For 8 crystals of space group P-3m1, the maximum instantaneous d-shell moment and maximum lasting d-shell moment were computed with w2dynamics using PBEsol+DMFT. The values are collected in the table below. The structures used here are those obtained from a preceding relaxation with r2SCAN+rVV10. The calculations assume a paramagnet at 600 K.

```
crystal	max. instantaneous moment of a d shell (μB)	max. lasting moment of a d shell (μB)
Ga2Fe2O5	3.87	3.9
Ga2Fe2Te5	3.88	3.8
Ga2Fe2Se5	3.83	3.8
Ga2Fe2S5	3.81	3.8
CoH2O2	2.90	2.9
NbSnSe2S2	1.71	0.2
NiPtO4	1.24	0.2
TiNbSe2S2	1.71	0.2
```

- Crystals with a larger maximum lasting d-shell moment tend to have a larger maximum instantaneous d-shell moment as well.
- The tendency is not without exceptions. Thus Ga2Fe2O5 has a larger maximum lasting d-shell moment than Ga2Fe2Te5 (3.9 μB against 3.8 μB), yet its maximum instantaneous d-shell moment is smaller: 3.87 μB compared with 3.88 μB.
- Splitting the table, one finds a mean maximum instantaneous d-shell moment of 3.85 μB among the 4 crystals that contain gallium and of 1.89 μB among the others.
- Within this set, Ga2Fe2Te5 shows the largest maximum instantaneous d-shell moment and NiPtO4 the smallest.